The table lists the band gaps of 9 crystals that contain boron, calculated with LDA in GPAW 26.7.0. Input structures were relaxed with rVV10 in a separate step. The mean atomic mass column is obtained from composition alone, not from the calculations.

```
crystal           mean atomic mass (u)  band gap (eV)
NaHgB2C2 (P-3m1)                 44.87           0.00
LiHgB2C2 (P-3m1)                 42.20           0.00
InB3As2N2 (Pmm2)                 40.64           0.00
InB2PN2 (Cm)                     32.57           0.30
AlB3As2N2 (Pmm2)                 29.66           0.19
Al2B2AsN3 (Pmm2)                 24.07           1.04
Al2B2PN3 (P-6m2)                 18.57           0.00
AlBN2 (P-6m2)                    16.45           2.87
BN (P-6m2)                       12.41           4.16
```

A larger band gap is mostly accompanied by a lower mean atomic mass. InB2PN2 deviates from this trend: its band gap (0.30 eV) exceeds that of Al2B2PN3 (0.00 eV), yet its mean atomic mass (32.57 u) is higher than that of Al2B2PN3 (18.57 u). Such calculations give no indication of whether every crystal here can be made. Some are hypothetical.